# Oxygen interstitials and their maximum shift of a host atom, defect formation energy and density of states near the Fermi level

For 6 oxygen interstitials I have computed the maximum shift of a host atom, defect formation energy and density of states near the Fermi level with PBE+D3(BJ), using the unnamed plane-wave code. The results are collected in the table below.

\begin{tabular}{lrrrrr}
\hline
crystal & crystal structure & defect & max. shift of a host atom (Å) & defect formation energy (eV) & DOS within 0.4 eV of the Fermi level (states/eV per atom) \\
\hline
PtTe2 & CdI2 type & O interstitial, cell of 28 atoms & 0.372 & 0.1 & 0.35 \\
TaMoSe4 & P-6m2 & O interstitial, cell of 25 atoms & 0.490 & -0.9 & 0.22 \\
TiBr3 & R-3 & O interstitial, cell of 33 atoms & 1.478 & -1.9 & 0.50 \\
TaSe2 & P6\_3/mmc & O interstitial, cell of 25 atoms & 0.522 & -1.0 & 0.47 \\
SnO & P4/nmm & O interstitial, +1.2\% biaxial strain in the (001) plane, cell of 33 atoms & 0.410 & 1.1 & 0.01 \\
TaMo3S8 & Pmm2 & O interstitial, cell of 25 atoms & 0.335 & 0.1 & 0.22 \\
\hline
\end{tabular}

The maximum shift of a host atom ranges from 0.335 Å for the O interstitial in TaMo3S8 to 1.478 Å for the O interstitial in TiBr3. Looking down the table, I see that the crystals with a higher defect formation energy mostly show a smaller maximum shift of a host atom. A counterexample: the O interstitial in SnO (defect formation energy 1.1 eV, maximum shift of a host atom 0.410 Å) and the O interstitial in TaMo3S8 (defect formation energy 0.1 eV, maximum shift of a host atom 0.335 Å). The defect formation energy of the O interstitial in SnO is higher, yet its maximum shift of a host atom is larger.